## Formation energies of crystals of space group C2/m

Calculations with PBE in VASP were carried out for 9 crystals of space group C2/m, and the resulting formation energies are collected in the table. The column with the mean atomic mass is derived from the formula, not from the calculated results.

| crystal | formation energy (eV/atom) | mean atomic mass (u) |
|---|---|---|
| Co3PdGe4 | -0.21 | 71.72 |
| Nb3Ni8 | -0.29 | 68.02 |
| Tb4CoSb9 | -0.64 | 127.89 |
| Ta4NbC5 | -0.64 | 87.68 |
| CrPdO2 | -1.39 | 47.60 |
| Zr8CN7 | -1.67 | 52.49 |
| TiNb2VO8 | -2.67 | 34.38 |
| Ti3WO8 | -2.73 | 37.95 |
| Sr4VAlO8 | -2.83 | 39.74 |

A higher formation energy mostly goes together with a higher mean atomic mass in this table. An exception is found for Co3PdGe4 and Tb4CoSb9: Co3PdGe4 has the higher formation energy of the two (-0.21 eV/atom against -0.64 eV/atom), yet its mean atomic mass is lower (71.72 u against 127.89 u). This is also observed for TiNb2VO8 and Sr4VAlO8. Here, TiNb2VO8 is found to have the higher formation energy of the two (-2.67 eV/atom, against -2.83 eV/atom for Sr4VAlO8), but a mean atomic mass of 34.38 u, which is lower than the 39.74 u of Sr4VAlO8. In terms of formation energy, Co3PdGe4 comes out on top with -0.21 eV/atom, and Sr4VAlO8 at the bottom with -2.83 eV/atom. The 4 crystals that contain oxygen have a mean formation energy of -2.40 eV/atom. For the remaining crystals it is -0.69 eV/atom.